**Band gaps of crystals of space group C2**

Listed below are 9 crystals of space group C2 together with their band gaps. The values come from r2SCAN+rVV10 calculations performed in VASP 6.6.1. The crystal structures used here had previously been relaxed with PBEsol. Unlike the other columns, the mean atomic mass is obtained from the formula rather than from the calculations.

```
crystal       band gap (eV)  mean atomic mass (u)
ZrHf2Si2GeN8          2.081                    49
BaTi2O5               2.465                    39
RbLiMn3O6             0.186                    32
GaInAu4               0.000                   162
Re2N3F3               0.000                    59
La4SeSO12             4.208                    48
TiGe2O6               4.742                    32
TaNbAl6               0.000                    54
In2Ag2Te3Se           0.444                   113
```

Of the crystals in the table, 4 contain oxygen. Their mean band gap is 2.900 eV, while that of the rest is 0.505 eV. In general, the mean atomic mass falls as the band gap rises, though not in every case. The trend does not hold for La4SeSO12 and RbLiMn3O6. Although the band gap of La4SeSO12 is larger (4.208 eV compared with 0.186 eV), its mean atomic mass of 48 u is higher than the 32 u of RbLiMn3O6.